# Point defects in crystals that contain sulfur: gap between filled and empty levels, maximum shift of a host atom and outward shift of the neighbours

For 13 point defects in crystals that contain sulfur, we calculated gap between filled and empty levels, maximum shift of a host atom and outward shift of the neighbours with GFN1-xTB in tblite. The results are in the table.

| crystal | crystal structure | defect | gap between filled and empty levels (eV) | max. shift of a host atom (Å) | mean outward shift of neighbours (Å) |
|---|---|---|---|---|---|
| W3MoSe7S | P3m1 | Se vacancy (site 4 of 7), cell of 35 atoms | 0.587 | 0.2 | -0.15 |
| W2Se3S | P-3m1 | Se vacancy (site 3 of 3), cell of 35 atoms | 0.256 | 0.2 | -0.13 |
| MoS2 | R3m | S vacancy (site 2 of 2), +1.5% biaxial strain in the (0001) plane, cell of 35 atoms | 0.778 | 0.2 | -0.10 |
| W3MoS8 | Pmm2 | S vacancy (site 4 of 4), cell of 23 atoms | 0.248 | 0.1 | -0.06 |
| WS2 | P6_3/mmc | S vacancy, cell of 23 atoms | 0.269 | 0.1 | -0.06 |
| WSeS | Pm | S vacancy (site 4 of 4), cell of 23 atoms | 0.293 | 0.1 | -0.06 |
| W2SeS3 | Pmm2 | S vacancy (site 1 of 3), cell of 23 atoms | 0.273 | 0.1 | -0.06 |
| W4SeS7 | Cm | S vacancy (site 5 of 7), cell of 23 atoms | 0.286 | 0.1 | -0.06 |
| WMoSe2S2 | P3m1 | W-on-Mo antisite (next to 6 Se), cell of 36 atoms | 1.043 | 0.0 | -0.03 |
| WMoS4 | Pm | W-on-Mo antisite, cell of 36 atoms | 1.464 | 0.0 | -0.03 |
| W4MoSe5S5 | Cm | Se-on-S antisite (site 4 of 5), cell of 30 atoms | 1.426 | 0.0 | 0.00 |
| W3MoSe2S6 | P3m1 | Mo-on-W antisite (site 1 of 3), cell of 36 atoms | 0.787 | 0.0 | 0.02 |
| W4Se3S5 | P3m1 | Se-on-W antisite (site 3 of 4), cell of 36 atoms | 0.000 | 0.1 | 0.05 |

Across the table, the outward shift of the neighbours ranges from -0.15 Å for the Se vacancy in W3MoSe7S to 0.05 Å for the Se-on-W antisite in W4Se3S5. Where the maximum shift of a host atom is larger, the outward shift of the neighbours is usually smaller. The Se-on-W antisite in W4Se3S5 is an exception. Its maximum shift of a host atom is larger than that of the W-on-Mo antisite in WMoSe2S2 (0.1 Å against 0.0 Å), but its outward shift of the neighbours is larger (0.05 Å against -0.03 Å).